**A table of density and lattice parameter a for crystals of space group P4mm that contain fluorine**

We calculate the density and lattice parameter a of 6 crystals of space group P4mm that contain fluorine with PET-MAD-S 1.6+D3(BJ), using UPET 0.3.1, and collect the results in the table below. The mean atomic mass is not a calculated result. It follows directly from the formula.

```
crystal       density (g/cm³)  a (Å)  mean atomic mass (u)
Ba2Cd2BiAsF2             6.91   4.49                 102.7
Ba2SnPbF8                6.07   4.41                  62.7
SrCa2SnF8                4.11   4.35                  36.5
Sr2SnPbF8                5.72   4.34                  54.4
Ca2SnPbF8                5.17   4.26                  46.5
Ca2CdSnF8                4.50   4.25                  38.6
```

Start with the extremes. Ba2Cd2BiAsF2 has the largest lattice parameter a in the table, at 4.49 Å. Ca2CdSnF8 has the smallest, at 4.25 Å. There is a trend here. As the lattice parameter a goes up, the mean atomic mass tends to go up too. Expect some exceptions. Not every pair follows the trend. For SrCa2SnF8 the lattice parameter a is 4.35 Å and the mean atomic mass is 36.5 u. For Ca2SnPbF8 they are 4.26 Å and 46.5 u. So SrCa2SnF8 has the larger lattice parameter a, but its mean atomic mass is lower. The mean lattice parameter a is 4.29 Å for the 3 crystals that contain calcium. It is 4.41 Å for the others in the table. The values Ca2SnPbF8 4.26 Å, Sr2SnPbF8 4.34 Å, Ba2SnPbF8 4.41 Å form a clean series. Only one element changes, from group member to group member. The lattice parameter a goes up at every step.